Computed density, volume per atom and band gap for a set of crystals that contain sulfur

Listed below are the density, volume per atom and band gap of 17 crystals that contain sulfur, as calculated using PBE0 and the unnamed code.

```
crystal     structure  density (g/cm³)  volume per atom (Å³)  band gap (eV)
K2S      antifluorite              1.8                    34            4.0
PbS           WC type              7.4                    27            1.1
PbS         rock salt              7.5                    27            1.4
CdS       zinc blende              4.7                    25            2.8
CdS          wurtzite              4.7                    25            2.8
GeS2         P4_2/nmc              3.3                    23            3.0
Na2S     antifluorite              1.9                    23            4.2
ZrS2        CdI2 type              3.8                    23            2.4
MgS       zinc blende              2.1                    23            5.2
MgS          wurtzite              2.1                    23            5.2
SiS2            I-42d              2.3                    22            5.0
CdS         rock salt              5.9                    20            1.9
ZnS       zinc blende              4.1                    20            4.0
TiS2        CdI2 type              3.2                    19            1.2
WS2               R3m              7.7                    18            2.2
Mg2SO            P3m1              2.4                    17            3.4
LiHS             Ama2              1.4                    16            5.4
```

- The data indicate an inverse tendency: where the density is higher, the band gap is mostly smaller.
- One departure from the trend involves CdS (zinc blende) and TiS2: CdS (zinc blende) has the higher density of the two (4.7 g/cm³ versus 3.2 g/cm³) but the larger band gap (2.8 eV versus 1.2 eV).
- A further exception is found for MgS (zinc blende) and K2S. Although MgS (zinc blende) has the higher density (2.1 g/cm³ against 1.8 g/cm³), its band gap is larger than that of K2S (5.2 eV against 4.0 eV).
- The largest band gap in the table is that of LiHS, at 5.4 eV, whereas PbS (WC type), at 1.1 eV, has the smallest.